Crystals of three elements, calculated densities of states near the Fermi level

We calculated densities of states near the Fermi level for 14 crystals of three elements with WC, using FLEUR MaX-R8.1. The table gives the results. All structures had been relaxed with PBEsol before these calculations. The mean atomic mass is not a calculated result but follows from the formula.

```
crystal   structure  mean atomic mass (u)  DOS within 0.2 eV of the Fermi level (states/eV per atom)
Ti2AlC     P6_3/mmc                  33.7                                                       0.34
TiNbC2       P4/mmm                  41.2                                                       0.32
FeCo4Ni3      P-4m2                  58.5                                                       0.84
LaNi2P2      I4/mmm                  63.6                                                       0.37
Li3La2Ag       R-3m                  67.8                                                       1.15
Ti4Ni3Ir     P4/mmm                  70.0                                                       1.27
TiNi2Sn     Heusler                  71.0                                                       0.65
TiZn2Pd      P4/mmm                  71.3                                                       0.80
Hf2TiC3       P-3m1                  73.5                                                       0.15
Ta3VC4        Pm-3m                  80.2                                                       0.42
SrHfP2         R-3m                  82.0                                                       0.15
Tl2Ni3S2       R-3m                  92.7                                                       0.61
TaWC2          R-3m                  97.2                                                       0.38
GaAg6Sn        Pmm2                 104.5                                                       0.27
```

In this set, the density of states near the Fermi level does not follow the mean atomic mass in any clear way.